The values in this table were calculated, not taken from elsewhere: surface energy and mean nearest-neighbour distance for 14 films with (010) faces that contain phosphorus, from PET-OMat-S runs in UPET 0.3.1.

| crystal | crystal structure | film | surface energy (J/m²) | mean nearest-neighbour distance (Å) |
|---|---|---|---|---|
| Al2In3As4P(010) | Cm | 4.2 Å | 0.5 | 2.46 |
| Al3Ga3Sb2As3P(010) | Cm | 18.4 Å | 0.5 | 2.47 |
| Al4InAs2P3(010) | Cm | 8.0 Å | 0.7 | 2.39 |
| Al6SbAs4P(010) | Cm | 12.3 Å | 0.7 | 2.45 |
| AlGa2In2P5(010) | Cm | 6.0 Å | 0.7 | 2.40 |
| AlGa3PN3(010) | Cm | 6.7 Å | 0.8 | 1.94 |
| Al4GaAsP4(010) | Cm | 5.8 Å | 0.9 | 2.36 |
| AlBPN(010) | Cm | 4.6 Å | 0.9 | 1.71 |
| FeP2(010) | Pnnm | 11.2 Å | 1.7 | 2.22 |
| Mn2AsP(010) | Pmc2_1 | 5.9 Å | 1.8 | 2.27 |
| Nb2AsP(010) | Imm2 | 3.4 Å | 1.8 | 2.47 |
| Hf3P2(010) | Pnma | 5.3 Å | 1.9 | 2.59 |
| ZrRuP(010) | Pnma | 7.7 Å | 2.2 | 2.48 |
| TaNb3AsP3(010) | Cm | 5.0 Å | 2.4 | 2.46 |

Hf3P2(010) had the largest mean nearest-neighbour distance in the table (2.59 Å), and AlBPN(010) had the smallest mean nearest-neighbour distance (1.71 Å). I could not see any clear link between the surface energy and the mean nearest-neighbour distance in these results.